We calculated the minimum direct gap and mean nearest-neighbour distance of 13 crystals that contain aluminium with HSE06 in VASP, and the table summarizes the results.

| crystal | minimum direct gap (eV) | mean nearest-neighbour distance (Å) |
|---|---|---|
| ScAlO3 (R-3c) | 5.80 | 1.911 |
| MgAlNO (Pmc2_1) | 4.65 | 1.881 |
| Ca2NbAlO6 (Fm-3m) | 4.61 | 2.050 |
| NbAlPb2O6 (Fm-3m) | 3.76 | 2.103 |
| AlBiO3 (R-3c) | 3.73 | 1.999 |
| ZnAlSbTe (R3m) | 1.99 | 2.646 |
| Al4Sb2AsP (Cm) | 1.68 | 2.470 |
| Al3CuAs2Te2 (P-4m2) | 1.62 | 2.514 |
| Al5Sb3Te3 (Pmm2) | 1.60 | 2.625 |
| AlAgTe2 (P-4m2) | 1.45 | 2.685 |
| AlGa2InAs4 (Amm2) | 1.21 | 2.476 |
| ZnAlSbSe (R3m) | 0.95 | 2.517 |
| Al3Ga2InSb6 (P3m1) | 0.62 | 2.681 |

The mean nearest-neighbour distance is largest for AlAgTe2 (2.685 Å) and smallest for MgAlNO (1.881 Å). Crystals with a larger minimum direct gap mostly have a smaller mean nearest-neighbour distance, though this is a tendency and not a strict rule. Compare ZnAlSbTe with AlGa2InAs4. Although ZnAlSbTe has the larger minimum direct gap (1.99 eV versus 1.21 eV), its mean nearest-neighbour distance of 2.646 Å is larger than the 2.476 Å of AlGa2InAs4. Likewise, AlAgTe2 has a larger minimum direct gap than ZnAlSbSe (1.45 eV and 0.95 eV), but its mean nearest-neighbour distance is larger than that of ZnAlSbSe: 2.685 Å for AlAgTe2 compared with 2.517 Å for ZnAlSbSe.